Here we collect 8 films with (100) faces. For each, the density of states near the Fermi level and work function were calculated with r2SCAN+rVV10, using VASP. Before these calculations, the structures were relaxed with a different method, PBEsol.

| crystal | crystal structure | film | DOS within 0.2 eV of the Fermi level (states/eV per atom) | work function (eV) |
|---|---|---|---|---|
| Sr2CdSnP2(100) | – | 9 Å, Cd at the surface | 0.4 | 3.8 |
| RuB2(100) | – | 7 Å, Ru at the surface | 0.3 | 5.0 |
| In4Au(100) | C2/m | 9.2 Å | 0.4 | 4.1 |
| Cu2As(100) | P4/nmm | 9.4 Å | 0.3 | 5.0 |
| NbNi3(100) | Pmmn | 4.2 Å | 0.8 | 4.9 |
| NiSi(100) | Pnma | 5.1 Å | 0.7 | 5.0 |
| HgTe(100) | I-4m2 | 8.8 Å | 0.4 | 4.8 |
| LaIrSi3(100) | I4mm | 8.5 Å | 0.5 | 4.2 |

In this table, the work function and the density of states near the Fermi level show no clear relation to each other.